Table of c-axis lattice thermal conductivity at 300 K and mean nearest-neighbour distance for crystals of space group P-4m2

Below are the c-axis lattice thermal conductivity at 300 K and mean nearest-neighbour distance for 9 crystals of space group P-4m2. I computed every value with PBEsol in the unnamed plane-wave code.

| crystal | c-axis lattice thermal conductivity at 300 K (W/(m K)) | mean nearest-neighbour distance (Å) |
|---|---|---|
| InCuTe2 | 8.07 | 2.62 |
| Al2GaInP4 | 20.94 | 2.39 |
| ZnSnSb2 | 10.99 | 2.67 |
| ZnSnAs2 | 16.19 | 2.49 |
| Cd4Te3Se | 4.39 | 2.75 |
| Hg4Te3Se | 0.96 | 2.76 |
| GaAlAs2 | 34.09 | 2.45 |
| Al3AsP2 | 26.04 | 2.39 |
| Zn3CdSe4 | 6.24 | 2.47 |

As a rough rule, a higher c-axis lattice thermal conductivity at 300 K comes with a smaller mean nearest-neighbour distance in these crystals. ZnSnSb2 and Zn3CdSe4 do not fit the trend: c-axis lattice thermal conductivity at 300 K 10.99 W/(m K) against 6.24 W/(m K), yet mean nearest-neighbour distance 2.67 Å against 2.47 Å, so the mean nearest-neighbour distance of ZnSnSb2 is larger.